# Results for films with (010) faces that contain palladium (work function, surface energy and mean nearest-neighbour distance)

For this table I ran VASP with r2SCAN on 8 films with (010) faces that contain palladium and took their work function, surface energy and mean nearest-neighbour distance from the output.

| crystal | crystal structure | film | work function (eV) | surface energy (J/m²) | mean nearest-neighbour distance (Å) |
|---|---|---|---|---|---|
| PdRuGe2(010) | Pmn2_1 | 11.6 Å | 4.803 | 2.12 | 2.4862 |
| PdPtSi(010) | Amm2 | 3.7 Å | 4.820 | 1.83 | 2.3389 |
| TiPdSi2(010) | P2_1/m | 3.5 Å | 4.685 | 1.40 | 2.4369 |
| Cu2PdSn(010) | P2_1/m | 8.8 Å | 4.661 | 1.02 | 2.6275 |
| PdGe(010) | Pnma | 3.6 Å | 4.918 | 1.00 | 2.5102 |
| Ag2PdO2(010) | Immm | 4.5 Å | 4.964 | 0.94 | 2.1439 |
| Rb2Pd3Se4(010) | Fddd | 11.1 Å | 4.226 | 0.78 | 2.6667 |
| In2Pd(010) | I4/mmm | 7.3 Å | 4.425 | 0.69 | 2.8284 |

The spread in work function is set by Ag2PdO2(010), at 4.964 eV, and Rb2Pd3Se4(010), at 4.226 eV. Where the mean nearest-neighbour distance is larger, the work function is mostly smaller. Compare PdGe(010) with TiPdSi2(010). The mean nearest-neighbour distance of PdGe(010) is 2.5102 Å, that of TiPdSi2(010) 2.4369 Å, but the work function of PdGe(010), 4.918 eV, is larger than that of TiPdSi2(010), 4.685 eV.